## Computed ionisation energy, electron affinity and band gap across films that contain antimony

Below are 10 films that contain antimony. For each, the table gives ionisation energy, electron affinity and band gap, calculated with PBE in GPAW 26.7.0. All structures come from an earlier relaxation with PBEsol.

```
crystal           crystal structure    film  ionisation energy (eV)  electron affinity (eV)  band gap (eV)
AlGaSbP(11-20)                 P3m1   6.1 Å                     4.9                     4.5          0.437
Al2GaSb3(11-20)                P3m1   4.3 Å                     4.8                     3.5          1.354
IrSbTe(100)                  Pca2_1  16.0 Å                     4.8                     4.5          0.252
AlSb(110)               zinc blende  17.4 Å                     4.7                     4.0          0.662
Ga2InSb3(100)                  Imm2   4.4 Å                     4.6                     3.6          1.050
AlIn2Sb2As(010)                Imm2   6.6 Å                     4.6                     4.4          0.251
GaInSb2(11-20)                 P3m1  11.1 Å                     4.5                     3.6          0.863
SrZn2SbAs(11-20)               P3m1   4.3 Å                     4.2                     2.8          1.471
Li3Sb(110)                    Fm-3m   6.9 Å                     4.1                     3.5          0.630
CaAlCuSb2(11-20)               P3m1   8.8 Å                     3.8                     3.3          0.482
```

As a rule, a larger electron affinity goes with a higher ionisation energy. Some crystals may not follow it. AlIn2Sb2As(010) goes against this. Its electron affinity is larger than that of Al2GaSb3(11-20), 4.4 eV against 3.5 eV. Yet its ionisation energy is lower: 4.6 eV against 4.8 eV.